Calculated formation energy and maximum zone-centre phonon frequency without LO shift are given below for 13 crystals that contain sulfur. All values were obtained with PBEsol using the unnamed plane-wave code.

| crystal | formation energy (eV/atom) | max. phonon at Γ, no LO shift (cm⁻¹) |
|---|---|---|
| Al2Cu2SeS3 (C2) | −0.7784 | 430.17 |
| Sn4S5 (I4/m) | −0.4295 | 199.65 |
| ZnAu2SnSe3S (Cm) | −0.2113 | 301.10 |
| AlAgSeS (R3m) | −0.5361 | 512.95 |
| Th2SN2 (I4/mmm) | −1.9488 | 585.88 |
| Sc2CuAgS4 (I-4) | −1.1483 | 360.55 |
| ZnCu2SnSe3S (Cm) | −0.3930 | 304.60 |
| Zn5HgSe2S4 (P3m1) | −0.6561 | 332.12 |
| ThRbCuS3 (Cmcm) | −1.5067 | 339.35 |
| CuCSN (R3m) | 0.1626 | 2161.50 |
| MgZnSeS (R3m) | −1.0347 | 345.08 |
| CuAg2PS4 (I-4) | −0.2406 | 467.01 |
| LiBiS3 (R-3c) | −0.1938 | 405.30 |

Knowing the formation energy of a crystal in this set gives little indication of its maximum zone-centre phonon frequency without LO shift. The highest formation energy here belongs to CuCSN (0.1626 eV/atom), and the lowest to Th2SN2 (−1.9488 eV/atom).